**Calculated refractive index and lattice parameter a of crystals of space group I-4 that contain oxygen**

Listed below are 13 crystals of space group I-4 that contain oxygen together with their refractive index and lattice parameter a, as calculated with PBE in VASP. These results say nothing about whether the crystals can all be made. Some of them exist only on paper.

| crystal | long-wavelength refractive index | a (Å) |
|---|---|---|
| SrCaZrTiO6 | 2.314 | 5.61 |
| ZrHfSn2O8 | 2.278 | 5.12 |
| LuYV2O8 | 2.241 | 5.03 |
| Zr2HfSiO8 | 2.209 | 4.98 |
| ZrHfGe2O8 | 2.195 | 4.90 |
| LiPbBO4 | 2.170 | 4.88 |
| BaSrHfSnO6 | 2.095 | 5.84 |
| SnCO4 | 1.857 | 4.84 |
| BAsO4 | 1.750 | 4.59 |
| GeSnO4 | 1.710 | 5.47 |
| SnSiO4 | 1.616 | 5.32 |
| TiSiO4 | 1.612 | 5.62 |
| GaPO4 | 1.563 | 5.00 |

Of the crystals in the table, SrCaZrTiO6 has the highest refractive index, at 2.314, and GaPO4 the lowest, at 1.563. No clear connection between the lattice parameter a and the refractive index emerges from these data. For the 4 crystals that contain zirconium, the refractive index averages 2.249. The other crystals in the table average 1.846.